# Table: density of states near the Fermi level, Fermi velocity, mean nearest-neighbour distance and density of crystals that contain nickel

For 14 crystals that contain nickel, the density of states near the Fermi level, Fermi velocity, mean nearest-neighbour distance and density were calculated with r2SCAN+rVV10 in the unnamed plane-wave code. The results are given below.

| crystal | structure | DOS within 0.2 eV of the Fermi level (states/eV per atom) | mean Fermi velocity (×10⁵ m/s) | mean nearest-neighbour distance (Å) | density (g/cm³) |
|---|---|---|---|---|---|
| Ni3Pt | Cu3Au type | 1.22 | 3.019 | 2.5521 | 13.1 |
| NiPd2Sn | Heusler | 0.55 | 6.293 | 2.6818 | 10.9 |
| Ni3Sn | I4/mmm | 0.60 | 4.176 | 2.5740 | 9.8 |
| InNi3 | I4/mmm | 1.37 | 1.881 | 2.5720 | 9.7 |
| Ti2NiW | P4/mmm | 0.85 | 3.558 | 2.6561 | 9.6 |
| FeNi3 | Cu3Au type | 0.58 | 3.923 | 2.4762 | 9.0 |
| MnNi2Sn | Heusler | 0.52 | 5.683 | 2.5965 | 9.0 |
| ZnNiSb | half-Heusler | 0.35 | 8.996 | 2.5364 | 8.1 |
| Al2NiRu | Heusler | 0.37 | 4.496 | 2.5259 | 7.2 |
| Ni2SeS | P-6m2 | 0.63 | 3.675 | 2.4030 | 6.7 |
| NiSi | Pmmn | 0.26 | 6.087 | 2.3276 | 6.4 |
| AlNi | CsCl type | 0.41 | 7.104 | 2.4740 | 6.1 |
| NiO2 | fluorite | 0.74 | 2.753 | 2.0118 | 6.0 |
| LiNiSO | P3m1 | 0.54 | 3.013 | 2.1081 | 4.2 |

The mean nearest-neighbour distance mostly increases along with the density, with some exceptions. Ni3Pt is an exception to this: its density is higher than that of Ti2NiW (13.1 g/cm³ against 9.6 g/cm³), yet its mean nearest-neighbour distance is smaller (2.5521 Å against 2.6561 Å).

A further case concerns InNi3 and MnNi2Sn. Here InNi3 has the higher density, 9.7 g/cm³ against 9.0 g/cm³ for MnNi2Sn, and its mean nearest-neighbour distance (2.5720 Å) is still smaller than that of MnNi2Sn (2.5965 Å). NiPd2Sn shows the largest mean nearest-neighbour distance in the table (2.6818 Å). The smallest mean nearest-neighbour distance belongs to NiO2 (2.0118 Å).